## Calculated density and formation energy of crystals that contain cobalt

Calculations with r2SCAN in the unnamed code gave the density and formation energy of 13 crystals that contain cobalt, which are listed in the table.

| crystal | density (g/cm³) | formation energy (eV/atom) |
|---|---|---|
| Ta3Nb3Co4Cu2 (I4/mmm) | 11.56 | 0.0643 |
| Fe2Co3Ag3 (P4mm) | 9.23 | 0.2195 |
| ThZn4Co (Cmcm) | 8.90 | −0.1223 |
| Co2CuGe2 (Pmma) | 8.63 | −0.0702 |
| ZnCd2Co6Si3 (Cmmm) | 8.49 | −0.1330 |
| VCo6Ge6 (P6/mmm) | 8.39 | −0.0674 |
| ZnFe2Co4Si (P4/nmm) | 8.27 | −0.2771 |
| Co2Mo3Si3 (Cmcm) | 7.90 | −0.3356 |
| Co3Ir2Si10 (C2/m) | 6.88 | −0.4425 |
| Co2IrSi6 (P-3m1) | 6.60 | −0.4375 |
| Ti2CoNi2Si4 (P3m1) | 5.16 | −0.6120 |
| TiCoO3 (R-3) | 5.04 | −2.4750 |
| TiCo2RuSi8 (Pmm2) | 4.87 | −0.3251 |

Of all entries, Fe2Co3Ag3 gave the highest formation energy (0.2195 eV/atom) and TiCoO3 the lowest (−2.4750 eV/atom). The density mostly rose with the formation energy across the table.

Against this, TiCo2RuSi8 had a higher formation energy than Co3Ir2Si10 (−0.3251 eV/atom and −0.4425 eV/atom), while its density was lower (4.87 g/cm³ and 6.88 g/cm³). Likewise, VCo6Ge6 showed the higher formation energy (−0.0674 eV/atom, compared with −0.1223 eV/atom for ThZn4Co), while its density was lower (8.39 g/cm³, compared with 8.90 g/cm³). The 3 crystals that contain titanium had a mean formation energy of −1.1374 eV/atom. The others had a mean of −0.1602 eV/atom.